# Table of work function and density of states near the Fermi level for films that contain germanium

Listed here are 14 films that contain germanium together with their work function and density of states near the Fermi level, as calculated in SIESTA 5.4.2 at the PBE level. Structural relaxation was carried out separately, with LDA, before these values were calculated.

```
crystal,crystal structure,film,work function (eV),DOS within 0.2 eV of the Fermi level (states/eV per atom)
Ge3C(11-20),P3m1,3.6 Å,4.27,0.2
TaGeC2(10-10),P6_3mc,11.3 Å,4.52,0.3
NiPdSiGe(010),Pmn2_1,16.6 Å,4.59,0.4
W3Si4Ge2(100),–,"12 Å, Si at the surface",4.53,0.4
CaZnBeGe2(100),P4/nmm,6.1 Å,3.97,0.4
HfGe2(001),Cmcm,5.6 Å,4.05,0.5
ZrTiSi3Ge(100),C2,6.5 Å,3.85,0.6
Hf10Si3Ge2(101),–,"10 Å, Ge at the surface",3.15,0.6
Ni2SiGe(010),Pmc2_1,5.6 Å,4.21,0.6
TiGe2(100),Fddd,3.7 Å,3.80,0.7
NbMnGe(10-10),P-62m,11.0 Å,3.78,0.7
TiSiGe(010),Fdd2,8.5 Å,3.60,0.8
Ti2Ni2SiGe(100),Pmn2_1,7.3 Å,4.14,1.0
CaGe(001),Cmcm,3.9 Å,2.36,1.1
```

As a rule, though not always, a higher density of states near the Fermi level comes with a smaller work function. Compare Ti2Ni2SiGe(100) and Hf10Si3Ge2(101): the density of states near the Fermi level is higher for Ti2Ni2SiGe(100) (1.0 states/eV per atom as opposed to 0.6 states/eV per atom), yet the work function of Ti2Ni2SiGe(100) is larger, at 4.14 eV against 3.15 eV. Comparing NiPdSiGe(010) with Ge3C(11-20) gives a further exception. Although the density of states near the Fermi level is higher for NiPdSiGe(010) (0.4 states/eV per atom) than for Ge3C(11-20) (0.2 states/eV per atom), the work function of NiPdSiGe(010) (4.59 eV) is larger than that of Ge3C(11-20) (4.27 eV). Of the crystals listed, NiPdSiGe(010) has the largest work function (4.59 eV) and CaGe(001) the smallest (2.36 eV).